## Values of effective hole mass, effective electron mass, mean nearest-neighbour distance and density for crystals of three elements

The table lists effective hole mass, effective electron mass, mean nearest-neighbour distance and density for 9 crystals of three elements. All values were calculated with WC in SIESTA 5.4.2.

```
crystal	structure	hole mass (mₑ)	electron mass (mₑ)	mean nearest-neighbour distance (Å)	density (g/cm³)
TaFeSb	half-Heusler	0.9	0.336	2.56	11.521
Al3GaOs2	C2	0.2	0.540	2.58	10.502
Sr3PbO4	Pm-3m	0.2	0.321	2.57	6.506
NaReO4	I4_1/a	3.0	2.977	1.87	5.505
LiCoO2	R-3m	3.7	1.507	1.96	5.092
CuAsS2	P3m1	0.3	0.141	2.32	4.645
Zn3Cd2S5	R3m	0.4	0.153	2.36	4.551
LiInSe2	Pna2_1	0.5	0.213	2.55	4.410
Li8SeS3	Pm-3m	0.7	0.361	2.50	1.973
```

In most pairs of crystals, the one with the larger effective hole mass has the smaller mean nearest-neighbour distance. Compare TaFeSb with CuAsS2. The effective hole mass of TaFeSb is larger: 0.9 mₑ against 0.3 mₑ. The mean nearest-neighbour distance of TaFeSb is larger: 2.56 Å against 2.32 Å. The mean nearest-neighbour distance is largest for Al3GaOs2 (2.58 Å). It is smallest for NaReO4 (1.87 Å).